### Table: minimum direct gaps for crystals that contain gallium

Below are calculated minimum direct gaps for 13 crystals that contain gallium. The method throughout is LDA, and the code is CP2K 2026.2. Keep in mind that the geometries were taken from a PBE relaxation done beforehand. Keep in mind that the mean atomic mass is fixed by the formula and is not an output of the calculations.

| crystal | structure | mean atomic mass (u) | minimum direct gap (eV) |
|---|---|---|---|
| GaPO4 | P3_121 | 27.45 | 4.3 |
| GaAlN2 | R-3m | 31.18 | 2.3 |
| Sc3GaN4 | P6_3mc | 32.58 | 0.9 |
| Sc3Ga2N5 | I4/mmm | 34.43 | 0.4 |
| RbGaSiO4 | P6_3 | 35.32 | 3.7 |
| AlGa2InO6 | R3 | 37.72 | 2.4 |
| InGaZnO4 | R3m | 44.85 | 0.9 |
| YGa2N3 | P-3m1 | 45.06 | 1.2 |
| Al2Ga2AsP3 | R3m | 45.16 | 1.1 |
| GaInCu2O4 | Pmma | 46.95 | 0.2 |
| Ga2AsP | Pmc2_1 | 61.34 | 0.6 |
| Ga3As2P | Imm2 | 65.00 | 0.4 |
| YGaAs2 | P3m1 | 77.12 | 0.3 |

No crystal in the table has a minimum direct gap above that of GaPO4 (4.3 eV) or below that of GaInCu2O4 (0.2 eV). Crystals with a higher mean atomic mass tend to have a smaller minimum direct gap, though this is a tendency and not a strict rule. An exception to watch for is Al2Ga2AsP3. Its mean atomic mass of 45.16 u is above the 34.43 u of Sc3Ga2N5, and still its minimum direct gap (1.1 eV) is larger than that of Sc3Ga2N5 (0.4 eV). The 5 crystals that contain oxygen have a mean minimum direct gap of 2.3 eV. The others average 0.9 eV.